Elastic constant C44, density of states near the Fermi level and elastic constant C33 of crystals of three elements

The table lists elastic constant C44, density of states near the Fermi level and elastic constant C33 for 11 crystals of three elements, calculated with PBE in VASP.

```json
[
  {"crystal": "SiGe2Sn (P-4m2)", "C44 (GPa)": 46.89, "DOS within 0.2 eV of the Fermi level (states/eV per atom)": 0.03, "C33 (GPa)": 97},
  {"crystal": "MgSnS2 (P4/mmm)", "C44 (GPa)": 25.45, "DOS within 0.2 eV of the Fermi level (states/eV per atom)": 0.06, "C33 (GPa)": 131},
  {"crystal": "Sc2PN (P4/mmm)", "C44 (GPa)": 80.84, "DOS within 0.2 eV of the Fermi level (states/eV per atom)": 0.08, "C33 (GPa)": 263},
  {"crystal": "CaCuO2 (P4/mmm)", "C44 (GPa)": 32.46, "DOS within 0.2 eV of the Fermi level (states/eV per atom)": 0.18, "C33 (GPa)": 179},
  {"crystal": "Zr3CN2 (I4/mmm)", "C44 (GPa)": 147.01, "DOS within 0.2 eV of the Fermi level (states/eV per atom)": 0.28, "C33 (GPa)": 487},
  {"crystal": "Al3NiAg2 (P4/mmm)", "C44 (GPa)": 32.15, "DOS within 0.2 eV of the Fermi level (states/eV per atom)": 0.29, "C33 (GPa)": 109},
  {"crystal": "ZrTaSi2 (R-3m)", "C44 (GPa)": 102.67, "DOS within 0.2 eV of the Fermi level (states/eV per atom)": 0.58, "C33 (GPa)": 169},
  {"crystal": "Fe3Pd2Pt (P4/mmm)", "C44 (GPa)": 100.77, "DOS within 0.2 eV of the Fermi level (states/eV per atom)": 0.67, "C33 (GPa)": 265},
  {"crystal": "CoAuAs2 (P-3m1)", "C44 (GPa)": 4.25, "DOS within 0.2 eV of the Fermi level (states/eV per atom)": 0.72, "C33 (GPa)": 193},
  {"crystal": "TaRuN (P4/nmm)", "C44 (GPa)": 131.03, "DOS within 0.2 eV of the Fermi level (states/eV per atom)": 0.73, "C33 (GPa)": 414},
  {"crystal": "TaCo2Ir (P4/mmm)", "C44 (GPa)": 187.52, "DOS within 0.2 eV of the Fermi level (states/eV per atom)": 0.84, "C33 (GPa)": 404}
]
```

In most pairs, the crystal with the higher elastic constant C33 also has the higher elastic constant C44. An exception appears with CoAuAs2 (elastic constant C33 193 GPa, elastic constant C44 4.25 GPa) and SiGe2Sn (elastic constant C33 97 GPa, elastic constant C44 46.89 GPa): the crystal with the higher elastic constant C33, CoAuAs2, has the lower elastic constant C44. We find a further exception in Sc2PN and ZrTaSi2. Here Sc2PN has the higher elastic constant C33, 263 GPa versus 169 GPa, while its elastic constant C44 of 80.84 GPa is lower than the value of 102.67 GPa for ZrTaSi2. A mean elastic constant C44 of 140.41 GPa holds for the 3 crystals that contain tantalum, compared with 58.73 GPa for the others.